Calculated mean nearest-neighbour distance and band gap for a set of crystals of space group P-4m2

For 18 crystals of space group P-4m2, mean nearest-neighbour distance and band gap were calculated with rev-vdW-DF2 in VASP and are tabulated below. Mean atomic masses derive from the chemical formulas, not from the calculations.

| crystal | mean nearest-neighbour distance (Å) | mean atomic mass (u) | band gap (eV) |
|---|---|---|---|
| ZnHgSe2 | 2.5337 | 106.0 | 0.00 |
| Fe3CoTe4 | 2.5281 | 92.1 | 0.00 |
| CrTl2Ni3Se4 | 2.5671 | 95.3 | 0.00 |
| YTaO4 | 2.1064 | 55.6 | 2.34 |
| ZrHfO4 | 2.0737 | 55.6 | 4.25 |
| LuZnTlC2 | 2.3576 | 93.8 | 0.00 |
| Pb2SO | 2.6509 | 115.6 | 0.17 |
| LiGaI4 | 2.7217 | 97.4 | 0.00 |
| Ca2SO | 2.6406 | 32.1 | 2.34 |
| GaIn3As2P2 | 2.5445 | 78.2 | 0.00 |
| ZnFeTe2 | 2.6598 | 94.1 | 0.00 |
| FeCoTe2 | 2.4655 | 92.5 | 0.00 |
| TiGeO4 | 1.8608 | 30.7 | 1.91 |
| Ge2SO | 2.3572 | 48.3 | 0.15 |
| WSiO4 | 1.7954 | 46.0 | 0.00 |
| FeNiSe2 | 2.3419 | 68.1 | 0.00 |
| GaInP2 | 2.4358 | 61.6 | 0.74 |
| CrTl2Fe3Se4 | 2.5513 | 94.4 | 0.00 |

Mean nearest-neighbour distance and mean atomic mass tend to increase together across the table. Compared with LuZnTlC2, Ca2SO has a larger mean nearest-neighbour distance, 2.6406 Å against 2.3576 Å, but a lower mean atomic mass, 32.1 u against 93.8 u. The trend also fails for ZnFeTe2 versus ZnHgSe2, where the larger mean nearest-neighbour distance of ZnFeTe2 (2.6598 Å vs. 2.5337 Å) is accompanied by a lower mean atomic mass (94.1 u vs. 106.0 u). These calculations leave open whether all crystals can be made, and some are known only on paper.